**Table: mean nearest-neighbour distance, Young's modulus and bulk modulus for crystals of space group I-4m2**

We ran PET-MAD-S 1.6 calculations in UPET 0.3.1 on 9 crystals of space group I-4m2 and collected their mean nearest-neighbour distance, Young's modulus and bulk modulus in the table below.

| crystal | mean nearest-neighbour distance (Å) | Young's modulus (GPa) | bulk modulus (GPa) |
|---|---|---|---|
| Al2GaN3 | 1.9023 | 309.0 | 196.25 |
| MgCu2SeS2 | 2.2999 | 48.4 | 71.77 |
| LaSiGe | 2.6806 | 59.6 | 64.42 |
| YSc2AlGa4N8 | 1.9748 | 164.7 | 159.97 |
| Al3AsP2 | 2.3922 | 112.5 | 74.81 |
| Si12GeC3 | 2.0785 | 176.7 | 113.15 |
| Al2Ga2B3As7 | 2.2543 | 151.0 | 86.96 |
| Hf4CN2 | 2.2466 | 350.9 | 191.52 |
| K5BaSrSb3 | 3.5850 | 24.7 | 16.33 |

Crystals with a higher Young's modulus tend to have a higher bulk modulus as well, though this is a tendency and not a strict rule. For LaSiGe and MgCu2SeS2 the rule breaks down. The Young's modulus is 59.6 GPa for LaSiGe and 48.4 GPa for MgCu2SeS2, while the bulk modulus is 64.42 GPa for LaSiGe and 71.77 GPa for MgCu2SeS2, so the bulk modulus of LaSiGe is lower. The 3 crystals that contain nitrogen have a mean bulk modulus of 182.58 GPa. The others average 71.24 GPa.